The values of band gap and effective hole mass shown here for 10 crystals that contain scandium were obtained from calculations with PBEsol, run in the unnamed plane-wave code.

| crystal | structure | band gap (eV) | hole mass (mₑ) |
|---|---|---|---|
| KScTi2O6 | P4/mmm | 1.373 | 1.379 |
| ScAl2GaO6 | I-42m | 2.216 | 1.330 |
| YSc2In2N5 | P1 | 1.397 | 0.809 |
| ScZrTaO6 | P4_2nm | 3.322 | 2.048 |
| Sc2Se3 | P-3m1 | 1.077 | 0.636 |
| ScAl2N3 | P3m1 | 2.942 | 1.895 |
| Sc3Al2GaN6 | C2/m | 0.691 | 0.271 |
| ScAlGa2O6 | P-6m2 | 2.567 | 0.697 |
| Sc2Al2Ga2InN7 | Imm2 | 1.259 | 0.481 |
| ScAlInAs3 | Imm2 | 0.896 | 0.613 |

In band gap, the table spans from Sc3Al2GaN6, at 0.691 eV, up to ScZrTaO6, at 3.322 eV. Crystals with a larger band gap tend to have a larger effective hole mass as well, though not in every case. The tendency does not hold for ScAlGa2O6 and KScTi2O6. Although the band gap of ScAlGa2O6 is larger (2.567 eV compared with 1.373 eV), its effective hole mass of 0.697 mₑ is smaller than the 1.379 mₑ of KScTi2O6.